Table of density, volume per atom and maximum atomic spin moment for crystals that contain nickel

Using GPAW and PBEsol, we calculated the density, volume per atom and maximum atomic spin moment of 17 crystals that contain nickel, and the table that follows lists them for each crystal.

```
crystal              density (g/cm³)  volume per atom (Å³)  max. spin moment of an atom (μB)
Fe3Ni3Se4 (Cm)                  6.97                 15.71                               2.5
CoNi3Pt8 (Pm-3m)               16.17                 15.37                               2.0
LaFeNi4 (P-6m2)                 8.51                 13.97                               2.5
NiAgRh2 (I4/mmm)               11.32                 13.66                               0.6
CoNi2Ir3Si3 (P3m1)             11.45                 13.49                               0.6
NiAg (CsCl type)               10.27                 13.46                               0.2
FeNiPt2 (Pmmm)                 15.90                 13.18                               2.9
MnCoNiPd (Pmm2)                 9.47                 12.23                               3.2
Fe2NiPt (I4/mmm)               12.42                 12.21                               2.7
Al3CoNi2 (P4/mmm)               6.12                 11.64                               0.3
MnAlCoNi (P4mm)                 7.15                 11.59                               3.0
CoNi (CsCl type)                9.20                 10.62                               1.7
CrFe2Co2Ni7 (P-4m2)             9.03                 10.61                               2.8
NiF3 (R-3c)                     4.53                 10.61                               0.8
Ni2CuO4 (spinel)                6.13                  9.48                               0.3
Co2NiPtB2 (Fmm2)               11.58                  9.40                               0.8
FeNiB (Ima2)                    7.98                  8.70                               1.8
```

As for the maximum atomic spin moment, the two ends of the range are marked by MnCoNiPd with 3.2 μB and by NiAg with 0.2 μB. If you compare the density with the maximum atomic spin moment, you will not find a consistent pattern in this table. A mean maximum atomic spin moment of 2.5 μB is found for the 6 crystals that contain iron, against 1.2 μB for all the others.